The density of states near the Fermi level, mean nearest-neighbour distance and work function of 16 films that contain titanium were calculated with PBE in VASP and are listed below.

| crystal | crystal structure | film | DOS within 0.2 eV of the Fermi level (states/eV per atom) | mean nearest-neighbour distance (Å) | work function (eV) |
|---|---|---|---|---|---|
| TiMo4(010) | Fmmm | 6.8 Å | 1.21 | 2.69 | 4.69 |
| Ti4Co(10-10) | – | 13 Å, Co at the surface | 1.19 | 2.60 | 4.28 |
| TiNi4W(100) | C2/m | 3.9 Å | 1.37 | 2.58 | 4.81 |
| TiMo5(101) | P4/mmm | 6.0 Å | 1.16 | 2.56 | 3.82 |
| Ti4Si3Sn(001) | – | 10 Å, Sn at the surface | 0.58 | 2.53 | 3.94 |
| TiPdSi2(100) | Pmn2_1 | 3.9 Å | 0.81 | 2.48 | 4.46 |
| TiPtSi2(010) | Pmc2_1 | 4.7 Å | 0.77 | 2.46 | 4.74 |
| Zr2TiN3(001) | I4/mmm | 6.8 Å | 0.43 | 2.18 | 2.14 |
| Ti2Nb3C5(001) | – | 11 Å, Ti at the surface | 0.42 | 2.15 | 3.92 |
| Ti2NbN3(010) | Immm | 8.6 Å | 0.55 | 2.09 | 2.84 |
| Ti2N(001) | I4_1/amd | 6.7 Å | 0.71 | 2.05 | 3.52 |
| Ti3VCN(100) | Imm2 | 8.1 Å | 0.74 | 2.01 | 3.45 |
| TiWC2(10-10) | R-3m | 5.3 Å | 0.47 | 1.99 | 4.40 |
| TiTaO4(010) | Cmmm | 13.6 Å | 0.42 | 1.98 | 4.34 |
| TiNbO4(010) | Cmmm | 13.6 Å | 0.59 | 1.96 | 4.42 |
| HfTi2N3(10-10) | P-3m1 | 5.4 Å | 0.53 | 1.96 | 4.11 |

Mean nearest-neighbour distance and density of states near the Fermi level mostly rise together: a larger mean nearest-neighbour distance usually means a higher density of states near the Fermi level. An exception: the mean nearest-neighbour distance of Ti2Nb3C5(001) is larger than that of TiNbO4(010) (2.15 Å against 1.96 Å), but its density of states near the Fermi level is lower (0.42 states/eV per atom against 0.59 states/eV per atom). A further counterexample is Zr2TiN3(001) compared with Ti3VCN(100). Its mean nearest-neighbour distance is larger (2.18 Å against 2.01 Å), and its density of states near the Fermi level is nevertheless lower (0.43 states/eV per atom against 0.74 states/eV per atom). Mean density of states near the Fermi level: 0.52 states/eV per atom for the 3 crystals that contain niobium, 0.80 states/eV per atom for the rest.